Computed distance to the site's neighbours, change in volume per atom and gap between filled and empty levels for a set of point defects in crystals that contain oxygen

Calculated values of distance to the site's neighbours, change in volume per atom and gap between filled and empty levels are given for 9 point defects in crystals that contain oxygen. All calculations were carried out in the unnamed code at the r2SCAN level.

```
crystal    crystal structure                      defect  mean distance to neighbours (Å)  change in volume (%)  gap between filled and empty levels (eV)
HfO2                P4_2/nmc                     12.5% V                           1.8523                -2.117                                      0.61
Mg2HfGeO6                 R3  Al-doped, cell of 40 atoms                           1.9382                -1.833                                      0.00
MgBe3O4                I-42m  Cu-doped, cell of 64 atoms                           1.9136                -0.091                                      0.83
Mg2ZrO4                I-42d                     3.12% N                           2.0648                 0.587                                      2.09
PbO2                  rutile                     3.12% C                           2.2836                 1.162                                      0.00
TiO2                P4_2/mnm   F-doped, cell of 24 atoms                           2.1444                 1.199                                      0.00
Ga2O3                   Ia-3   F-doped, cell of 40 atoms                           2.1657                 1.975                                      0.00
YVO4                  I4_1/a  Hf-doped, cell of 24 atoms                           1.9656                 2.741                                      0.00
LiNbO3                   R3c  Au-doped, cell of 40 atoms                           2.5513                 3.168                                      2.59
```

- Among the listed crystals, the change in volume per atom of Au-doped LiNbO3 is largest and that of HfO2 with 12.5% V is smallest, with 3.168 % and -2.117 % respectively.
- For most crystals in the table, a larger distance to the site's neighbours is accompanied by a larger change in volume per atom.
- An exception to this tendency is PbO2 with 3.12% C: its distance to the site's neighbours is larger than that of Hf-doped YVO4 (2.2836 Å against 1.9656 Å), yet its change in volume per atom is smaller (1.162 % against 2.741 %).
- A similar distance to the site's neighbours does not imply a similar change in volume per atom, as seen for Al-doped Mg2HfGeO6 (1.9382 Å, -1.833 %) and Hf-doped YVO4 (1.9656 Å, 2.741 %).